## Effective electron mass and mean nearest-neighbour distance of crystals of two elements

The effective electron mass and mean nearest-neighbour distance of 13 crystals of two elements are tabulated below. I obtained them from calculations with r2SCAN+D3(BJ), carried out in VASP.

\begin{tabular}{lrr}
\hline
crystal & electron mass (mₑ) & mean nearest-neighbour distance (Å) \\
\hline
H2O (P4\_2nm) & 0.45 & 0.9836 \\
HBr (Cmc2\_1) & 0.39 & 1.4505 \\
SiH (P-3m1) & 0.31 & 1.4876 \\
AlN (wurtzite) & 0.31 & 1.8811 \\
PbO (Pbcm) & 0.34 & 2.2329 \\
ZnS (zinc blende) & 0.20 & 2.3206 \\
GaS (P6\_3mc) & 0.50 & 2.3258 \\
Ga2Se5 (C2/m) & 0.23 & 2.4206 \\
PI3 (R-3) & 0.79 & 2.4896 \\
SnSe2 (P6\_3mc) & 0.30 & 2.7095 \\
SnSe2 (CdI2 type) & 0.33 & 2.7125 \\
PbI2 (P6\_3mc) & 0.36 & 3.2418 \\
CsBr (CsCl type) & 0.32 & 3.7122 \\
\hline
\end{tabular}

PI3 has the largest effective electron mass in the table, at 0.79 mₑ, and ZnS the smallest effective electron mass, at 0.20 mₑ. Knowing the mean nearest-neighbour distance of a crystal in this set tells me little about its effective electron mass. With values of 2.3206 Å and 2.3258 Å, ZnS and GaS are almost equal in mean nearest-neighbour distance, yet their effective electron mass differs clearly: 0.20 mₑ against 0.50 mₑ.